### Band gap and effective hole mass of crystals that contain tin, calculated values

The table lists the band gap and effective hole mass of 11 crystals that contain tin, calculated with rVV10 in Quantum ESPRESSO.

```
crystal	band gap (eV)	hole mass (mₑ)
MgSn3O4 (P4mm)	1.3	1.01
ZnSn3O4 (P4mm)	1.2	0.92
Hf3SnS8 (P-3m1)	0.9	0.74
SnPb5O6 (Pm)	0.8	1.75
GeSn3O4 (P4mm)	0.7	1.70
CdSn3O4 (P4mm)	0.6	0.97
Sn4TeSeS2 (Pm)	0.5	0.62
ScGeSnSbSe5 (P3m1)	0.5	0.45
Sn2S3 (Pnma)	0.5	0.80
Ge2Sn2TeSe2S (Pm)	0.4	0.29
GeSnBi4Te8 (C2/m)	0.4	0.10
```

Averaged over the 5 crystals that contain oxygen, the band gap is 0.9 eV. For the remaining crystals the mean is 0.5 eV. As a rule, though not without exception, the crystals with a larger effective hole mass also show a larger band gap.

GeSn3O4 and ZnSn3O4 run against this tendency. The effective hole mass of GeSn3O4 is larger (1.70 mₑ against 0.92 mₑ), yet its band gap is smaller (0.7 eV against 1.2 eV). The comparison of CdSn3O4 with Hf3SnS8 yields a further exception. Of the two, CdSn3O4 has the larger effective hole mass, 0.97 mₑ as opposed to 0.74 mₑ. Its band gap, however, is smaller: 0.6 eV for CdSn3O4 against 0.9 eV for Hf3SnS8.